Band gap, mean nearest-neighbour distance and formation energy calculated for crystals of space group Cmmm

We calculated the band gap, mean nearest-neighbour distance and formation energy of 9 crystals of space group Cmmm with PBE+D3(BJ), using GPAW 26.7.0, and collect the results in the table below.

| crystal | band gap (eV) | mean nearest-neighbour distance (Å) | formation energy (eV/atom) |
|---|---|---|---|
| SiGeN2F2 | 1.3 | 1.877 | -1.08 |
| AlCuH4 | 0.0 | 1.770 | 0.12 |
| MgZnO2 | 2.0 | 1.955 | -2.03 |
| AuBiCl4 | 0.9 | 2.685 | -0.68 |
| AlCuCl4 | 1.2 | 2.341 | -1.15 |
| TaSbCl8 | 1.1 | 2.391 | -1.10 |
| VSbCl8 | 0.0 | 2.336 | -0.88 |
| SiPbN2F2 | 0.0 | 1.904 | -0.78 |
| NbSbCl8 | 0.8 | 2.393 | -1.05 |

Along the series VSbCl8 0.0 eV, NbSbCl8 0.8 eV, TaSbCl8 1.1 eV, in which a single element is replaced by the next member down its group, the band gap increases at every step. For the majority of entries, a crystal whose band gap is larger than that of another has a lower formation energy. For AuBiCl4 and VSbCl8 the trend is reversed: AuBiCl4 has the larger band gap of the two (0.9 eV against 0.0 eV), while its formation energy is higher (-0.68 eV/atom against -0.88 eV/atom).